The following table presents the formation energies of 7 crystals that contain tungsten, as calculated with PBEsol using Quantum ESPRESSO. Of the quantities listed, the mean atomic mass alone is taken from the formula and not from the calculations.

| crystal | structure | mean atomic mass (u) | formation energy (eV/atom) |
|---|---|---|---|
| TaVWC2 | R3m | 88.0 | -0.4171 |
| WMo3N2 | Imm2 | 83.3 | -0.3972 |
| CrOsW2O12 | Imm2 | 50.1 | -1.7192 |
| Sr2CdWS6 | I4/m | 66.4 | -1.0271 |
| Zr2HfWSi4 | Pm | 82.1 | -0.7004 |
| Zr3Nb2WN6 | Cmmm | 60.6 | -1.3675 |
| WS3 | ReO3 type | 70.0 | -0.0456 |

The values of the formation energy span the interval between -1.7192 eV/atom, found for CrOsW2O12, and -0.0456 eV/atom, found for WS3. The table shows a tendency for the formation energy to increase along with the mean atomic mass, such that crystals with a higher mean atomic mass mostly have a higher formation energy. TaVWC2 and WS3 do not follow the tendency. The mean atomic mass is 88.0 u for TaVWC2 and 70.0 u for WS3, so higher for TaVWC2, while the formation energy of TaVWC2 (-0.4171 eV/atom) is lower than that of WS3 (-0.0456 eV/atom).